The following table reports calculated work function and density of states near the Fermi level for 12 films with (11-20) faces, obtained with PBEsol in GPAW. Prior to these calculations, the crystal structures were relaxed with r2SCAN.

| crystal | crystal structure | film | work function (eV) | DOS within 0.2 eV of the Fermi level (states/eV per atom) |
|---|---|---|---|---|
| GaIn2Te2Se(11-20) | P3m1 | 8.4 Å | 4.475 | 0.25 |
| Sc2BiP(11-20) | P6_3/mmc | 7.6 Å | 4.047 | 0.30 |
| SrAlSi(11-20) | P-6m2 | 8.5 Å | 3.712 | 0.47 |
| MoSiC2(11-20) | P3m1 | 4.6 Å | 4.686 | 0.49 |
| SrZrPI(11-20) | R3m | 6.0 Å | 2.621 | 0.68 |
| VSi2(11-20) | P6_222 | 5.3 Å | 4.364 | 0.81 |
| ScTe(11-20) | NiAs type | 18.2 Å | 3.466 | 0.82 |
| Ag2O(11-20) | CdI2 type | 7.7 Å | 5.191 | 0.83 |
| V2AsC(11-20) | P6_3/mmc | 6.1 Å | 4.554 | 0.86 |
| Zr2S(11-20) | CdI2 type | 10.6 Å | 3.412 | 0.90 |
| V6Mo(11-20) | R-3 | 11.1 Å | 4.182 | 1.52 |
| ZrTi2(11-20) | P-6m2 | 7.0 Å | 4.234 | 1.93 |

Of all entries, the work function is largest for Ag2O(11-20), at 5.191 eV, and smallest for SrZrPI(11-20), at 2.621 eV. We find no evident connection between the density of states near the Fermi level and the work function for this set of crystals. For the 3 crystals that contain zirconium, we obtain a mean work function of 3.422 eV, while the rest average 4.297 eV. Although the density of states near the Fermi level is almost identical for ScTe(11-20) (0.82 states/eV per atom) and Ag2O(11-20) (0.83 states/eV per atom), the work function differs markedly, at 3.466 eV and 5.191 eV, respectively.